# Minimum direct gaps across crystals that contain oxygen

Tabulated are calculated minimum direct gaps (PBEsol, GPAW with local orbitals) for 9 crystals that contain oxygen. Unlike the other columns, the mean atomic mass is fixed by the formula alone.

```
crystal,minimum direct gap (eV),mean atomic mass (u)
SiO2 (Pna2_1),6.26,20.03
TiSiO4 (Cmmm),0.92,23.32
ZrTiO4 (Cmmm),2.16,33.85
ZnO (wurtzite),0.69,40.69
ZnSnO3 (Pnma),1.16,46.42
In2O3 (R-3c),1.11,55.53
ZrHfO4 (Cmmm),3.43,55.62
WO3 (P2_1/c),1.17,57.96
ZrTi2Pb3O9 (Pm),2.11,63.50
```

The minimum direct gap ranges from 0.69 eV for ZnO to 6.26 eV for SiO2. Across the table, the minimum direct gap gives little indication of the mean atomic mass.